**Results for films with (11-20) faces: surface energy and mean nearest-neighbour distance**

For 15 films with (11-20) faces, the table gives the surface energy and mean nearest-neighbour distance, all calculated in MACE at the MACE-MPA-0 level.

| crystal | crystal structure | film | surface energy (J/m²) | mean nearest-neighbour distance (Å) |
|---|---|---|---|---|
| GaInSbP(11-20) | R3m | 8.4 Å | 0.26 | 2.53 |
| WO3(11-20) | P6/mmm | 4.9 Å | 1.50 | 1.86 |
| CdS(11-20) | wurtzite | 8.4 Å | 0.28 | 2.52 |
| Al4GaAs5(11-20) | R3m | 4.1 Å | 0.61 | 2.43 |
| HgCdTe2(11-20) | P3m1 | 11.7 Å | 0.11 | 2.83 |
| CoNiSi4(11-20) | R-3m | 3.8 Å | 1.46 | 2.31 |
| NbSi2C3(11-20) | P3m1 | 9.4 Å | 1.99 | 1.90 |
| AlP(11-20) | wurtzite | 7.7 Å | 0.77 | 2.32 |
| CoCu3(11-20) | R-3m | 5.0 Å | 1.72 | 2.45 |
| AlCo(11-20) | WC type | 4.1 Å | 2.02 | 2.37 |
| Al2Ni(11-20) | P-3m1 | 9.7 Å | 1.27 | 2.41 |
| BaMnO3(11-20) | P6_3/mmc | 11.5 Å | 0.84 | 2.09 |
| TiTaWC3(11-20) | P3m1 | 6.2 Å | 2.68 | 2.08 |
| WN(11-20) | WC type | 10.0 Å | 2.25 | 2.11 |
| ScCuTe2(11-20) | P3m1 | 4.2 Å | 0.26 | 2.67 |

In most cases, the crystals with a larger mean nearest-neighbour distance show a lower surface energy. Not every pair fits. The mean nearest-neighbour distance of CoCu3(11-20) is larger than that of AlP(11-20) (2.45 Å against 2.32 Å), and still the surface energy of CoCu3(11-20) is higher (1.72 J/m² against 0.77 J/m²). At 2.83 Å, the mean nearest-neighbour distance of HgCdTe2(11-20) is the largest mean nearest-neighbour distance here. The smallest mean nearest-neighbour distance is that of WO3(11-20), at 1.86 Å. Al4GaAs5(11-20) and CoCu3(11-20) nearly match in mean nearest-neighbour distance (2.43 Å and 2.45 Å), while their values of surface energy, 0.61 J/m² and 1.72 J/m², are clearly apart.